## Computed maximum atomic spin moment and formation energy of crystals of space group P6_3/mmc

We calculated maximum atomic spin moment and formation energy for 10 crystals of space group P6_3/mmc with PBE+U in VASP, and the results are collected in the table below.

<table>
<tr><th>crystal</th><th>max. spin moment of an atom (μB)</th><th>formation energy (eV/atom)</th></tr>
<tr><td>Gd6Hf3FeW4</td><td>6.99</td><td>0.281</td></tr>
<tr><td>CsRb2Fe2F9</td><td>4.39</td><td>−2.881</td></tr>
<tr><td>RbNiF3</td><td>1.83</td><td>−2.646</td></tr>
<tr><td>GdCu3P3</td><td>6.89</td><td>−0.373</td></tr>
<tr><td>Gd3Ni7B2</td><td>6.94</td><td>−0.444</td></tr>
<tr><td>EuMg2Co9</td><td>6.69</td><td>0.048</td></tr>
<tr><td>KNa3EuSn6</td><td>6.73</td><td>−0.295</td></tr>
<tr><td>Mn2AlGaO5</td><td>4.56</td><td>−2.294</td></tr>
<tr><td>Ba3MnRe2O9</td><td>4.56</td><td>−2.592</td></tr>
<tr><td>RbK2Fe3F9</td><td>3.80</td><td>−2.783</td></tr>
</table>

Gd6Hf3FeW4 comes out on top for formation energy with 0.281 eV/atom, while CsRb2Fe2F9 sits at the bottom with −2.881 eV/atom. In most cases a higher formation energy goes along with a larger maximum atomic spin moment. The trend breaks for EuMg2Co9 and Gd3Ni7B2. With 0.048 eV/atom against −0.444 eV/atom, the formation energy of EuMg2Co9 is higher, while its maximum atomic spin moment of 6.69 μB is smaller than the 6.94 μB of Gd3Ni7B2. The 3 crystals that contain fluorine have a mean formation energy of −2.770 eV/atom, against −0.810 eV/atom for the rest.

These results say nothing about whether each crystal can be made. A few of them exist only on paper.